# Degree of spin polarisation near the Fermi level and mean nearest-neighbour distance in a set of crystals that contain oxygen

Listed here are 8 crystals that contain oxygen together with their degree of spin polarisation near the Fermi level and mean nearest-neighbour distance, each value having been calculated at the LDA level in VASP 6.6.1.

```
crystal	degree of spin polarisation (%)	mean nearest-neighbour distance (Å)
MnAlBi2O6 (P4/mmm)	59.0	2.028
La2AlFeO6 (P4/mmm)	57.0	2.018
Fe3NiO (Pm-3m)	47.9	2.000
Y2MnAlO6 (P4/mmm)	80.0	1.978
TiNbO4 (P-4m2)	62.3	1.958
Lu2MnAlO6 (P4/mmm)	83.9	1.957
NbVO4 (P-4m2)	85.5	1.956
Sc2MnAlO6 (P4/mmm)	73.5	1.942
```

A higher degree of spin polarisation near the Fermi level is usually accompanied by a smaller mean nearest-neighbour distance in this table. Not every crystal fits. MnAlBi2O6 has a higher degree of spin polarisation near the Fermi level than Fe3NiO (59.0 % against 47.9 %), but a larger mean nearest-neighbour distance (2.028 Å against 2.000 Å). A further counterexample is provided by Lu2MnAlO6 and Sc2MnAlO6. Although the degree of spin polarisation near the Fermi level of Lu2MnAlO6 is higher (83.9 % against 73.5 %), its mean nearest-neighbour distance is larger, at 1.957 Å as opposed to 1.942 Å for Sc2MnAlO6. Of all the entries, NbVO4 shows the highest degree of spin polarisation near the Fermi level (85.5 %) and Fe3NiO the lowest (47.9 %). Whether each of these crystals can actually be made is not settled by such calculations, and some are known only on paper.